## Maximum zone-centre phonon frequency without LO shift, formation energy and minimum optical phonon frequency of crystals of space group P4/mmm

For 12 crystals of space group P4/mmm, the maximum zone-centre phonon frequency without LO shift, formation energy and minimum optical phonon frequency below were calculated with PBEsol using VASP.

| crystal | max. phonon at Γ, no LO shift (cm⁻¹) | formation energy (eV/atom) | min. optical phonon at Γ (cm⁻¹) |
|---|---|---|---|
| MgZrAl2O6 | 875.56 | -2.80 | -237 |
| TaNb3 | 216.99 | 0.00 | 101 |
| YPbBi2 | 107.04 | -0.40 | 51 |
| KScTi2O6 | 833.48 | -2.86 | -283 |
| Al7Sn | 309.28 | 0.07 | 82 |
| SrCaPCl | 251.14 | -1.61 | 91 |
| YScP2 | 337.19 | -1.56 | 132 |
| Lu5Y2GaN8 | 569.40 | -1.65 | -202 |
| AlCuRh2 | 318.11 | -0.52 | 95 |
| TiTa3Ru2 | 282.06 | -0.27 | 87 |
| GaSb | 103.80 | 0.10 | 32 |
| Zr2NiPd | 207.89 | -0.48 | 51 |

Of these crystals, GaSb has the highest formation energy, at 0.10 eV/atom, and KScTi2O6 the lowest formation energy, at -2.86 eV/atom. Crystals with a higher maximum zone-centre phonon frequency without LO shift mostly have a lower formation energy. Against this, Al7Sn has a higher maximum zone-centre phonon frequency without LO shift than Zr2NiPd (309.28 cm⁻¹ against 207.89 cm⁻¹) but a higher formation energy (0.07 eV/atom against -0.48 eV/atom).

A negative phonon frequency in the table represents an imaginary mode, so the structure is unstable in its present form.